### Volume per atom, Poisson's ratio, shear modulus and bulk modulus of crystals that contain oxygen

For 15 crystals that contain oxygen we calculated the volume per atom, Poisson's ratio, shear modulus and bulk modulus with MACE-MPA-0 in MACE, and the table collects those values.

| crystal | volume per atom (Å³) | Poisson's ratio | shear modulus (GPa) | bulk modulus (GPa) |
|---|---|---|---|---|
| BaSr2Nb3O9 (P-3m1) | 13.81 | 0.306 | 74 | 165 |
| Ba4Zr3SnO12 (P4/mmm) | 15.25 | 0.256 | 84 | 144 |
| RbKSn2O3 (R-3m) | 24.52 | 0.195 | 16 | 21 |
| GaIn3Cu4O8 (P2/m) | 13.62 | 0.358 | 37 | 119 |
| ZnCdSi2O6 (R3) | 10.72 | 0.278 | 55 | 105 |
| BaSrGe2O6 (Fm-3m) | 12.04 | 0.221 | 111 | 162 |
| Th2SiGeO8 (I-4m2) | 14.22 | 0.331 | 58 | 152 |
| ZrHf2NbO8 (C222) | 14.20 | 0.367 | 43 | 148 |
| Sn4S7O (R3m) | 22.96 | 0.263 | 27 | 48 |
| SrNbO3 (cubic perovskite) | 13.57 | 0.308 | 76 | 172 |
| SnSiO3 (cubic perovskite) | 10.40 | 0.347 | 63 | 185 |
| Mg3Cd4O7 (R3m) | 14.91 | 0.377 | 24 | 91 |
| GaCuSi2O6 (R3) | 9.36 | 0.382 | 47 | 184 |
| TaNiO4 (Cmmm) | 11.52 | 0.266 | 75 | 135 |
| Si3GeO8 (C2/m) | 8.49 | 0.217 | 182 | 261 |

- There's a tendency here in the other direction. Where the bulk modulus is higher, the volume per atom is usually smaller.
- If you compare BaSr2Nb3O9 with ZnCdSi2O6, it goes against the trend. BaSr2Nb3O9 has the higher bulk modulus (165 GPa against 105 GPa), and still its volume per atom (13.81 Å³) is larger than that of ZnCdSi2O6 (10.72 Å³).
- Averaged over the 4 crystals that contain tin, the volume per atom is 18.28 Å³, while the others come to 12.41 Å³.